# Crystals that contain tellurium: volume per atom and Poisson's ratio

Consider 8 crystals that contain tellurium. For each of them, volume per atom and Poisson's ratio were calculated with Stillinger-Weber, using LAMMPS, and the results are collected in the table.

| crystal | volume per atom (Å³) | Poisson's ratio |
|---|---|---|
| Zn4TeSeS2 (P3m1) | 22.915 | 0.33 |
| HgTe (P6_422) | 31.337 | 0.44 |
| Zn5CdTeSe3S2 (Cm) | 23.565 | 0.31 |
| Cd4Te3Se (Amm2) | 32.330 | 0.29 |
| HgCdTe2 (Cm) | 33.840 | 0.32 |
| Zn8Cd2Te5Se4S (Pm) | 26.173 | 0.31 |
| Zn2Cd2TeSeS2 (P-42_1m) | 25.099 | 0.29 |
| ZnHg4Te5 (Imm2) | 32.553 | 0.34 |

If only the 5 crystals that contain cadmium are taken, the mean Poisson's ratio is 0.30. Without them it is 0.37. Within this table, Poisson's ratio and volume per atom show no clear relation. Calculations of this kind do not show whether all of these crystals can be made, and some of them exist only on paper.